The band gaps of crystals that contain germanium

Below are calculated values for 10 crystals that contain germanium. The table gives the band gaps, computed with B3LYP in VASP. These calculations start from structures relaxed with a different method, r2SCAN. The mean atomic mass is not a result of the calculations. It follows from the formula.

| crystal | mean atomic mass (u) | band gap (eV) |
|---|---|---|
| Si2GeO6 (C2/c) | 25 | 5.99 |
| GeO2 (P6_222) | 35 | 5.47 |
| Zn2SiGeN4 (Pc) | 36 | 4.61 |
| GeSnO4 (P2/c) | 43 | 3.82 |
| Si3GeC4 (P-43m) | 26 | 3.15 |
| Zr3Ge3N8 (C2) | 43 | 3.14 |
| GeC (zinc blende) | 42 | 3.06 |
| Li2ZnGeTe2Se2 (P1) | 71 | 2.55 |
| Si5Ge (P3m1) | 36 | 1.60 |
| Zn2SiGeSb4 (Pc) | 90 | 1.12 |

As a tendency, the band gap is smaller in crystals whose mean atomic mass is higher. GeSnO4 and Si5Ge go against this. GeSnO4 has a higher mean atomic mass (43 u against 36 u), yet its band gap is larger (3.82 eV against 1.60 eV). Of the crystals in the table, 3 contain oxygen. They average 5.09 eV in band gap. The remaining crystals average 2.75 eV. The largest band gap belongs to Si2GeO6, at 5.99 eV. The smallest belongs to Zn2SiGeSb4, at 1.12 eV.